# Tellurium vacancies: defect formation energy and outward shift of the neighbours

This table covers 10 tellurium vacancies. For each one it gives the defect formation energy and outward shift of the neighbours. We calculated these with PBEsol, using VASP.

```
crystal      crystal structure                                                defect  defect formation energy (eV)  mean outward shift of neighbours (Å)
ScBiSb2Te6                   –     Te vacancy (site 3 of 6), sheet, cell of 19 atoms                          2.13                                −0.064
Te5Se7                      P1            Te vacancy (site 2 of 5), cell of 35 atoms                          0.76                                 0.213
ZnTe                    P6_3mc            Te vacancy (site 1 of 3), cell of 35 atoms                          3.05                                −0.107
Mg4TeSe3                  P3m1                          Te vacancy, cell of 31 atoms                          2.89                                −0.116
Pb2TeS                    R-3m                          Te vacancy, cell of 27 atoms                          2.06                                −0.111
SnPb4Te3Se2                R3m            Te vacancy (site 3 of 3), cell of 29 atoms                          2.04                                −0.155
Pb4TeSe3                 Pm-3m                          Te vacancy, cell of 31 atoms                          1.59                                −0.164
Cd4Te2SeS                 Pmm2                          Te vacancy, cell of 31 atoms                          2.19                                −0.138
LaSbTe                  P4/nmm                          Te vacancy, cell of 23 atoms                          2.63                                 0.109
MgHgTe2                    R3m  Te vacancy (next to 1 Hg and 3 Mg), cell of 27 atoms                          2.13                                −0.247
```

The Te vacancy in ZnTe has the highest defect formation energy in the table, at 3.05 eV. The Te vacancy in Te5Se7 has the lowest defect formation energy, at 0.76 eV. For these crystals, the defect formation energy does not follow the outward shift of the neighbours in any clear way. Each defect is neutral. Its energy is for atoms taken from or given to the pure elements.